**Computed lattice parameter a and density for crystals of space group R-3m that contain selenium**

Using SevenNet-0+D3(BJ) in SevenNet 0.13.0, lattice parameter a and density were calculated for 7 crystals of space group R-3m that contain selenium, and the table gives the results. Unlike the other columns, the mean atomic mass comes from the formula, not from the calculations.

| crystal | a (Å) | mean atomic mass (u) | density (g/cm³) |
|---|---|---|---|
| RbLuSe2 | 4.10 | 105 | 6.02 |
| BiSbTeSe2 | 4.18 | 123 | 7.07 |
| Sb2TeSe2 | 4.12 | 106 | 6.33 |
| Sb2Se3 | 4.03 | 96 | 6.06 |
| Cs2CdSe2O6 | 5.91 | 57 | 5.06 |
| Bi2Te2Se | 4.28 | 150 | 7.89 |
| Sb2Te2Se | 4.18 | 116 | 6.43 |

With 5.91 Å, Cs2CdSe2O6 has the largest lattice parameter a in the table, while Sb2Se3 has the smallest, 4.03 Å. In this table the mean atomic mass and the lattice parameter a show no clear relation. The 4 crystals that contain antimony have a mean lattice parameter a of 4.13 Å, the others one of 4.76 Å.